We start from 8 films with (11-20) faces. For each of them the table gives the minimum direct gap and electron affinity, calculated at the HSEsol level with VASP 6.6.1. Keep in mind that the geometries come from a PBE relaxation carried out beforehand.

```json
[
  {"crystal": "PbSnS2(11-20)", "crystal structure": "R-3m", "film": "8.4 Å", "minimum direct gap (eV)": 1.790, "electron affinity (eV)": 3.3},
  {"crystal": "CsNaF2(11-20)", "crystal structure": "R-3m", "film": "9.5 Å", "minimum direct gap (eV)": 5.998, "electron affinity (eV)": 0.9},
  {"crystal": "SiGe(11-20)", "crystal structure": "P-3m1", "film": "11.9 Å, H-capped", "minimum direct gap (eV)": 1.671, "electron affinity (eV)": 3.4},
  {"crystal": "GaInSb2(11-20)", "crystal structure": "R3m", "film": "11.4 Å", "minimum direct gap (eV)": 0.969, "electron affinity (eV)": 4.0},
  {"crystal": "Al2CS(11-20)", "crystal structure": "R3m", "film": "13.8 Å", "minimum direct gap (eV)": 1.593, "electron affinity (eV)": 3.7},
  {"crystal": "CuAgCl2(11-20)", "crystal structure": "P3m1", "film": "7.9 Å", "minimum direct gap (eV)": 2.866, "electron affinity (eV)": 3.8},
  {"crystal": "NaAuTe(11-20)", "crystal structure": "P6_3/mmc", "film": "9.4 Å", "minimum direct gap (eV)": 2.861, "electron affinity (eV)": 3.1},
  {"crystal": "InSb(11-20)", "crystal structure": "wurtzite", "film": "7.0 Å", "minimum direct gap (eV)": 1.607, "electron affinity (eV)": 4.1}
]
```

Compare the minimum direct gap with the electron affinity: where the first is larger, the second is usually smaller. A counterexample is found in CuAgCl2(11-20) and PbSnS2(11-20): 2.866 eV against 1.790 eV in minimum direct gap, so CuAgCl2(11-20) has the larger minimum direct gap, but 3.8 eV against 3.3 eV in electron affinity, so its electron affinity is larger. The electron affinity ranges from 0.9 eV for CsNaF2(11-20) to 4.1 eV for InSb(11-20).